### Calculated band gaps for crystals of two elements

For 7 crystals of two elements I calculated the band gaps with PBEsol, using SIESTA, and collected the results below. The crystal structures were relaxed with LDA beforehand. The mean atomic mass is simply taken from each formula and isn't part of the calculated results.

| crystal | mean atomic mass (u) | band gap (eV) |
|---|---|---|
| Si3C (P-3m1) | 24 | 0.0 |
| Si7Ge (R3m) | 34 | 0.4 |
| Nb2O5 (Pbam) | 38 | 2.4 |
| RbF (rock salt) | 52 | 5.9 |
| Ge3C (P6_3mc) | 57 | 0.0 |
| SiGe3 (P6_3mc) | 61 | 0.3 |
| Ni2Cu5 (R-3m) | 62 | 0.0 |

Mean atomic mass and band gap show no clear connection in this set of crystals. Averaged over the 3 crystals that contain germanium, the band gap is 0.2 eV. For the rest it is 2.1 eV.